**Calculated formation energy, longitudinal speed of sound, Young's modulus and volume per atom for crystals of four elements**

The table lists 13 crystals of four elements with their formation energy, longitudinal speed of sound, Young's modulus and volume per atom. I calculated all values with MACE-MPA-0+D3(BJ) in MACE.

\begin{tabular}{lrrrrr}
\hline
crystal & structure & formation energy (eV/atom) & longitudinal speed of sound (km/s) & Young's modulus (GPa) & volume per atom (Å³) \\
\hline
Mg4HfTiSe8 & P222\_1 & -1.2007 & 4.042 & 44.5 & 23.820 \\
MgZn3CdO5 & R3m & -1.7121 & 5.577 & 94.7 & 12.890 \\
Na2Sb2Te3Se & Pm & -0.5185 & 3.283 & 46.1 & 28.868 \\
ZnCdBi4O12 & Pm & -1.0360 & 4.227 & 102.1 & 14.127 \\
Ba3Hf2SnO9 & P4/mmm & -3.2382 & 6.002 & 237.8 & 14.547 \\
LaYAl2O6 & P-3m1 & -3.3650 & 6.672 & 137.0 & 12.615 \\
BaSc2TiO6 & Imm2 & -3.3676 & 6.378 & 140.3 & 12.920 \\
SrCaOsH6 & F-43m & -0.6754 & 4.682 & 100.6 & 11.180 \\
BaTi2SnO6 & P4/mmm & -2.8619 & 7.071 & 222.3 & 12.497 \\
Ac4BrCl3O4 & I4mm & -3.3405 & 3.997 & 83.9 & 20.864 \\
Cs2Sn2I3Br3 & Pmmm & -1.3820 & 2.721 & 24.0 & 43.273 \\
Ba2TaBiO6 & C2/m & -2.7746 & 4.903 & 113.2 & 16.029 \\
YAlGaN3 & P2\_1 & -1.2639 & 7.154 & 177.7 & 12.733 \\
\hline
\end{tabular}

On the whole, the longitudinal speed of sound follows the Young's modulus: a higher Young's modulus mostly comes with a higher longitudinal speed of sound. I note an exception in ZnCdBi4O12 and MgZn3CdO5. The Young's modulus is 102.1 GPa for ZnCdBi4O12 and 94.7 GPa for MgZn3CdO5, and the longitudinal speed of sound is 4.227 km/s and 5.577 km/s, so the longitudinal speed of sound of ZnCdBi4O12 is lower. I find the highest Young's modulus for Ba3Hf2SnO9 (237.8 GPa) and the lowest for Cs2Sn2I3Br3 (24.0 GPa).